**Calculated volume per atom, formation energy and density for crystals of space group P-6m2 that contain molybdenum**

Calculations with PBEsol in GPAW 26.7.0 gave the volume per atom, formation energy and density of 16 crystals of space group P-6m2 that contain molybdenum, which are collected in the table. The mean atomic mass in the table is not a result of the calculations. It follows directly from the chemical formula.

| crystal | volume per atom (Å³) | formation energy (eV/atom) | density (g/cm³) | mean atomic mass (u) |
|---|---|---|---|---|
| W2MoN3 | 10.0 | -0.38 | 14.0 | 84 |
| Ta3MoN4 | 10.5 | -1.12 | 13.8 | 87 |
| W3Mo2N5 | 10.0 | -0.39 | 13.5 | 81 |
| WMoC2 | 10.2 | -0.24 | 12.4 | 76 |
| TaCo6Mo | 11.4 | -0.19 | 11.5 | 79 |
| CoRu2Mo | 13.2 | 0.13 | 11.2 | 89 |
| WMo3N4 | 9.8 | -0.58 | 11.1 | 66 |
| NbWMoC3 | 10.5 | -0.23 | 10.7 | 68 |
| RuMoGe | 14.3 | -0.20 | 10.4 | 90 |
| TaMoB4 | 9.3 | -0.59 | 9.5 | 53 |
| RuMo3N4 | 9.9 | -0.26 | 9.4 | 56 |
| NbRu4MoC6 | 10.0 | 0.29 | 9.3 | 55 |
| NbMoAs2 | 16.3 | -0.13 | 8.6 | 85 |
| TiMo3N4 | 9.7 | -0.89 | 8.4 | 49 |
| TaWMo2P4 | 17.8 | -0.07 | 7.9 | 85 |
| La2TiMoN4 | 12.6 | -1.13 | 7.9 | 60 |

The data show that a higher mean atomic mass is usually found alongside a larger volume per atom. Compared with W2MoN3, La2TiMoN4 has a larger volume per atom, 12.6 Å³ against 10.0 Å³. Its mean atomic mass, however, is lower: 60 u against 84 u.

The tendency is broken by NbWMoC3 and W3Mo2N5 as well. The volume per atom is larger for NbWMoC3 (10.5 Å³) than for W3Mo2N5 (10.0 Å³), while the mean atomic mass of NbWMoC3 (68 u) is lower than the mean atomic mass of W3Mo2N5 (81 u). Of all entries, TaWMo2P4 has the largest volume per atom (17.8 Å³) and TaMoB4 the smallest (9.3 Å³). The volume per atom of WMo3N4 is 9.8 Å³ and that of TiMo3N4 is 9.7 Å³, almost equal. Their mean atomic mass, however, differs clearly: 66 u against 49 u.